### Crystals of space group C2/m: calculated mean nearest-neighbour distance and density

We calculated the mean nearest-neighbour distance and density of 9 crystals of space group C2/m with SevenNet-l3i5 in SevenNet. The results are collected in the table below. Unlike the other columns, the mean atomic mass is fixed by the formula and needs no calculation.

| crystal | mean nearest-neighbour distance (Å) | density (g/cm³) | mean atomic mass (u) |
|---|---|---|---|
| KLaPdO3 | 2.2189 | 5.528 | 55.40 |
| La2V2O9 | 1.9317 | 4.897 | 40.28 |
| Co2Ru | 2.4998 | 9.987 | 72.98 |
| TaPO | 2.0864 | 6.561 | 75.97 |
| CuCrO2 | 1.8959 | 5.335 | 36.88 |
| Hf2CN | 2.2582 | 13.064 | 95.75 |
| V2CoSe4 | 2.4314 | 6.665 | 68.10 |
| Mg2SiGeO6 | 1.8905 | 4.581 | 24.53 |
| YSc2In2N5 | 2.2862 | 6.192 | 47.85 |

Crystals with a larger mean nearest-neighbour distance mostly have a higher density as well. This is a tendency, not a strict rule. The tendency does not hold for V2CoSe4 and Hf2CN. For V2CoSe4, the mean nearest-neighbour distance is 2.4314 Å and the density is 6.665 g/cm³. For Hf2CN, they are 2.2582 Å and 13.064 g/cm³. So V2CoSe4 has the larger mean nearest-neighbour distance but the lower density. Co2Ru has the largest mean nearest-neighbour distance, 2.4998 Å. Mg2SiGeO6 has the smallest, 1.8905 Å. This type of calculation does not establish that all of these crystals can be made, and some of them have never existed outside calculations.